The table below collects the calculated Young's modulus and bulk modulus of 15 crystals of space group Cm that contain carbon, obtained with PET-MAD-S 1.6 in UPET 0.3.1. The mean atomic mass is given by the chemical formula alone and was not calculated.

```
crystal,mean atomic mass (u),Young's modulus (GPa),bulk modulus (GPa)
Ta2W3CN4,98,422,296.20
Hf3NbC2N2,85,374,224.31
Ag3TeC3S2N3,49,13,23.64
Si2C,23,241,144.93
HfTi5CN5,42,390,248.26
Ti3VC2N2,31,419,268.47
Si7GeSn3C3,47,127,88.01
Si5GeSnC5,33,294,172.14
Si5Ge4PbC2,55,138,91.78
TiRuCN,44,273,222.77
TiNbCN,42,385,252.67
TiWCN,64,330,258.39
Zr6HfCN6,59,346,207.92
TaSi4Ge4C,60,98,87.88
Ag3Te2C3SN3,57,14,23.77
```

The bulk modulus ranges from 23.64 GPa for Ag3TeC3S2N3 to 296.20 GPa for Ta2W3CN4. Broadly, the Young's modulus and the bulk modulus move in the same direction: the higher the one, the higher the other, with some exceptions.

Against this tendency, Hf3NbC2N2 has a higher Young's modulus than TiWCN (374 GPa against 330 GPa) but a lower bulk modulus (224.31 GPa against 258.39 GPa). Splitting the table, the 5 crystals that contain titanium average 250.11 GPa in bulk modulus, and the rest 136.06 GPa.